# Volume per atom and density of elemental crystals: calculated values

For 10 elemental crystals, the volume per atom and density given here were obtained from calculations with PBEsol+SOC, performed in VASP.

```json
[
  {"crystal": "Li", "structure": "fcc", "volume per atom (Å³)": 20.1, "density (g/cm³)": 0.57},
  {"crystal": "Si", "structure": "diamond", "volume per atom (Å³)": 20.1, "density (g/cm³)": 2.32},
  {"crystal": "Ta", "structure": "bcc", "volume per atom (Å³)": 17.6, "density (g/cm³)": 17.05},
  {"crystal": "Pb", "structure": "I4_1/amd", "volume per atom (Å³)": 31.4, "density (g/cm³)": 10.95},
  {"crystal": "Bi", "structure": "fcc", "volume per atom (Å³)": 30.9, "density (g/cm³)": 11.25},
  {"crystal": "C", "structure": "diamond", "volume per atom (Å³)": 5.6, "density (g/cm³)": 3.55},
  {"crystal": "Sn", "structure": "I4_1/amd", "volume per atom (Å³)": 27.0, "density (g/cm³)": 7.31},
  {"crystal": "Sn", "structure": "diamond", "volume per atom (Å³)": 35.1, "density (g/cm³)": 5.62},
  {"crystal": "Sc", "structure": "hcp", "volume per atom (Å³)": 23.6, "density (g/cm³)": 3.16},
  {"crystal": "Pt", "structure": "hcp", "volume per atom (Å³)": 15.2, "density (g/cm³)": 21.38}
]
```

The volume per atom ranges from 5.6 Å³ for C to 35.1 Å³ for Sn (diamond). The values given here reveal no systematic dependence of the density on the volume per atom. Dividing the mean atomic mass in u by the volume per atom in Å³ and multiplying the result by 1.6605 gives the density of a crystal in g/cm³.